Debye temperature, refractive index and heat capacity at 300 K of crystals that contain fluorine

The values in the following table are Debye temperature, refractive index and heat capacity at 300 K for 16 crystals that contain fluorine, all computed with PBEsol in VASP.

| crystal | structure | elastic Debye temperature (K) | long-wavelength refractive index | isobaric heat capacity at 300 K (J/(K·mol of atoms)) |
|---|---|---|---|---|
| CsF | rock salt | 169.44 | 1.554 | 25.7 |
| CsK3F4 | Pm-3m | 259.27 | 1.459 | 25.5 |
| CsRb3F4 | Pm-3m | 208.71 | 1.488 | 25.5 |
| BaIF | P4/nmm | 191.31 | 1.976 | 25.0 |
| BaClF | P4/nmm | 247.22 | 1.753 | 24.5 |
| Cs4HF3 | Pm-3m | 166.69 | 1.637 | 24.3 |
| BaF2 | fluorite | 281.91 | 1.546 | 23.9 |
| BaSrF4 | P4/mmm | 319.28 | 1.532 | 23.6 |
| NaF | rock salt | 482.82 | 1.372 | 23.6 |
| BaSr3F8 | Pm-3m | 343.19 | 1.523 | 23.5 |
| CsCaF3 | cubic perovskite | 333.33 | 1.549 | 23.3 |
| LaOF | R-3m | 393.28 | 1.915 | 22.1 |
| K2HF | P4/mmm | 325.37 | 1.550 | 21.9 |
| ZnF2 | rutile | 398.03 | 1.604 | 21.8 |
| MgF2 | rutile | 606.23 | 1.414 | 20.4 |
| Mg2H3F | Imma | 663.19 | 1.808 | 14.0 |

There is a tendency for the Debye temperature to go down as the heat capacity at 300 K goes up, with some exceptions. Compare NaF and K2HF: heat capacity at 300 K 23.6 J/(K·mol of atoms) and 21.9 J/(K·mol of atoms), Debye temperature 482.82 K and 325.37 K. Here the crystal with the higher heat capacity at 300 K has the higher Debye temperature, against the trend. Comparing CsK3F4 with Cs4HF3 gives one more exception. The Debye temperature of CsK3F4 is higher than that of Cs4HF3 (259.27 K and 166.69 K), even though CsK3F4 has the higher heat capacity at 300 K (25.5 J/(K·mol of atoms) and 24.3 J/(K·mol of atoms)). Of all entries, Mg2H3F shows the highest Debye temperature (663.19 K) and Cs4HF3 the lowest (166.69 K).